### Worked example on point defects in crystals that contain boron: density of states near the Fermi level and defect formation energy

We calculated the density of states near the Fermi level and defect formation energy for 7 point defects in crystals that contain boron with PBEsol in the unnamed plane-wave code. The results are given in the table.

```
crystal,crystal structure,defect,DOS within 0.4 eV of the Fermi level (states/eV per atom),defect formation energy (eV)
FeNiB2,I-4m2,"O interstitial, cell of 33 atoms",0.542,2.209
LaIr3B2,P6/mmm,"La vacancy, cell of 35 atoms",0.371,3.367
TiNbB2,Amm2,"B interstitial, cell of 29 atoms",0.353,2.220
Ta2BP,R-3m,"C interstitial, cell of 29 atoms",0.350,2.789
TiNbB4,P6/mmm,"Nb-on-Ti antisite, cell of 54 atoms",0.255,1.101
RuB2,Pmmn,"B-on-Ru antisite, cell of 24 atoms",0.239,4.759
Ta3B4,Immm,"B vacancy (3-fold site), cell of 34 atoms",0.235,1.041
```

The defect formation energy was highest for the B-on-Ru antisite in RuB2 and lowest for the B vacancy in Ta3B4, with values of 4.759 eV and 1.041 eV. We found no clear connection between density of states near the Fermi level and defect formation energy among these crystals. The defects carried no charge. Their energies assumed that atoms were exchanged with the pure elements.